The following table contains calculated values: the minimum direct gap, ionisation energy and electron affinity of 9 films with (10-10) faces, obtained with LAK in VASP. The geometries entering these calculations come from an earlier relaxation with PBEsol.

| crystal | crystal structure | film | minimum direct gap (eV) | ionisation energy (eV) | electron affinity (eV) |
|---|---|---|---|---|---|
| MgO(10-10) | wurtzite | 14.3 Å | 3.55 | 5.73 | 2.345 |
| SiO2(10-10) | P3_121 | 10.0 Å | 4.52 | 8.18 | 3.660 |
| Li2ZrF6(10-10) | P-31m | 17.2 Å | 7.50 | 9.38 | 1.882 |
| BaP2C(10-10) | R-3m | 9.0 Å | 1.22 | 4.67 | 3.614 |
| ZnSe(10-10) | wurtzite | 13.8 Å | 2.51 | 5.97 | 3.457 |
| AlP(10-10) | wurtzite | 10.0 Å | 2.65 | 6.11 | 3.665 |
| Sn3Se2S(10-10) | P-3m1 | 7.2 Å | 1.09 | 5.06 | 4.043 |
| PbSnS2(10-10) | R-3m | 7.1 Å | 1.17 | 5.05 | 3.936 |
| Ge(10-10) | P6_3/mmc | 13.8 Å, H-capped | 1.13 | 4.36 | 3.353 |

As the ionisation energy increases, the minimum direct gap mostly increases too. An exception is Sn3Se2S(10-10). Its ionisation energy of 5.06 eV exceeds the 4.67 eV of BaP2C(10-10), but its minimum direct gap, 1.09 eV, is smaller than that of BaP2C(10-10), 1.22 eV. Of the crystals listed, Li2ZrF6(10-10) has the highest ionisation energy, 9.38 eV, and Ge(10-10) the lowest, 4.36 eV.